Below are 12 crystals of space group P6_3mc with their density, mean nearest-neighbour distance and formation energy. The values come from SevenNet-0 calculations in SevenNet.

```
crystal   density (g/cm³)  mean nearest-neighbour distance (Å)  formation energy (eV/atom)
CuCSN                 2.9                                 1.48                      0.0935
TiSiO4                1.9                                 1.66                     -2.9599
CaHClO                2.3                                 1.76                     -2.1989
LiRuN                 5.3                                 2.10                     -0.1300
CaInAsO               4.6                                 2.31                     -1.4101
Zn2SeS                4.6                                 2.39                     -0.7540
VMnFe4                7.8                                 2.40                     -0.0481
TaMnFe4              10.3                                 2.45                     -0.1337
NbMnFe4               8.3                                 2.46                     -0.0978
ScAuGe                9.1                                 2.69                     -0.7509
CaIn2AsP              4.7                                 2.75                     -0.6016
LaAuSn                9.4                                 2.96                     -0.8825
```

Of all the entries, LaAuSn has the largest mean nearest-neighbour distance, at 2.96 Å. The smallest is that of CuCSN, at 1.48 Å. On the whole, the density is higher where the mean nearest-neighbour distance is larger. Compare CaIn2AsP with TaMnFe4: the mean nearest-neighbour distance is 2.75 Å and 2.45 Å respectively, so CaIn2AsP has the larger mean nearest-neighbour distance, yet its density is lower (4.7 g/cm³ against 10.3 g/cm³). No monotonic trend in the mean nearest-neighbour distance appears down the group in VMnFe4 2.40 Å, NbMnFe4 2.46 Å, TaMnFe4 2.45 Å.